UPET was used to compute the volume per atom and density of 18 crystals that contain gallium with PET-OMat-S. The table collects the results. Unlike the other values, the mean atomic mass is fixed by the formula alone.

```
crystal             mean atomic mass (u)  volume per atom (Å³)  density (g/cm³)
Li3Ga (Fm-3m)                       22.6                 15.99            2.351
Li2Ga (Cmcm)                        27.9                 15.53            2.981
ScGa3B3 (R3m)                       40.9                 16.78            4.051
GaIn3O6 (R3)                        51.0                 12.41            6.825
CeAl2Ga2 (I4/mmm)                   66.7                 19.85            5.580
TaGaSe4 (Cmmm)                      94.4                 24.88            6.303
Ga6AgAu (R-3m)                      90.4                 19.66            7.636
AlGa2In3P6 (P3m1)                   58.1                 23.60            4.086
GaN (P6_3/mmc)                      41.9                 11.62            5.982
GaSb (Pmmn)                         95.7                 24.14            6.586
Al2Ga2As3N (Cm)                     54.0                 20.10            4.462
LaGa2Co (Cmcm)                      84.3                 19.85            7.054
Sc2Zr4GaTe2 (Amm2)                  86.6                 21.91            6.567
Ga3SbN2 (P3m1)                      59.8                 16.78            5.921
ZnGa2GeN4 (I-42m)                   41.7                 11.73            5.899
GaInBSb3 (Cm)                       93.4                 27.51            5.640
ScAlGaInN4 (Pm)                     39.1                 13.09            4.955
GaAlN2 (Cm)                         31.2                 11.18            4.631
```

Sort the crystals by mean atomic mass, and the volume per atom mostly climbs along with it. Ga6AgAu and AlGa2In3P6 go against the trend. The mean atomic mass is 90.4 u for Ga6AgAu and 58.1 u for AlGa2In3P6. But the volume per atom is 19.66 Å³ for Ga6AgAu and 23.60 Å³ for AlGa2In3P6, so it is smaller for Ga6AgAu. GaN breaks the pattern too when set beside Li3Ga. It has the higher mean atomic mass of the two, 41.9 u against 22.6 u. Its volume per atom of 11.62 Å³ is still smaller than the 15.99 Å³ found for Li3Ga. The volume per atom ranges from 11.18 Å³ for GaAlN2 up to 27.51 Å³ for GaInBSb3.

One caution applies. Some of these crystals exist only on paper, and calculations like these do not reveal which ones can be made.